Each row of the table corresponds to one of 13 films that contain bismuth and gives its surface energy and band gap. The values were calculated with r2SCAN using VASP 6.6.1.

```json
[
  {"crystal": "Ni3Sn3Bi(010)", "crystal structure": "Cm", "film": "10.2 Å", "surface energy (J/m²)": 0.98, "band gap (eV)": 0.000},
  {"crystal": "Cd2Ag3BiO6(010)", "crystal structure": "C2/m", "film": "5.1 Å", "surface energy (J/m²)": 0.66, "band gap (eV)": 0.410},
  {"crystal": "KBiS2(10-10)", "crystal structure": "R-3m", "film": "10.8 Å", "surface energy (J/m²)": 0.62, "band gap (eV)": 0.000},
  {"crystal": "AgPtBi2(10-10)", "crystal structure": "P-3m1", "film": "7.7 Å", "surface energy (J/m²)": 0.58, "band gap (eV)": 0.000},
  {"crystal": "Li9Bi2Sb(001)", "crystal structure": "Immm", "film": "21.0 Å", "surface energy (J/m²)": 0.57, "band gap (eV)": 1.032},
  {"crystal": "LuBi(001)", "crystal structure": "rock salt", "film": "12.3 Å", "surface energy (J/m²)": 0.54, "band gap (eV)": 0.000},
  {"crystal": "CaZnBiF(100)", "crystal structure": "P4/nmm", "film": "6.3 Å", "surface energy (J/m²)": 0.53, "band gap (eV)": 0.000},
  {"crystal": "Al2GaBi3(010)", "crystal structure": "Imm2", "film": "20.2 Å", "surface energy (J/m²)": 0.50, "band gap (eV)": 0.238},
  {"crystal": "NaBiS2(11-20)", "crystal structure": "R-3m", "film": "16.3 Å", "surface energy (J/m²)": 0.49, "band gap (eV)": 1.931},
  {"crystal": "Ni2BiAs(11-20)", "crystal structure": "P-6m2", "film": "3.8 Å", "surface energy (J/m²)": 0.48, "band gap (eV)": 0.000},
  {"crystal": "La2BiTe(001)", "crystal structure": "I4_1/amd", "film": "9.7 Å", "surface energy (J/m²)": 0.48, "band gap (eV)": 0.000},
  {"crystal": "KMgBi(100)", "crystal structure": "P4/nmm", "film": "9.7 Å", "surface energy (J/m²)": 0.43, "band gap (eV)": 0.897},
  {"crystal": "InSnBi(100)", "crystal structure": "I4mm", "film": "9.0 Å", "surface energy (J/m²)": 0.33, "band gap (eV)": 0.000}
]
```

No clear trend connects the surface energy with the band gap here. Among the crystals listed, the highest surface energy belongs to Ni3Sn3Bi(010) (0.98 J/m²) and the lowest surface energy to InSnBi(100) (0.33 J/m²).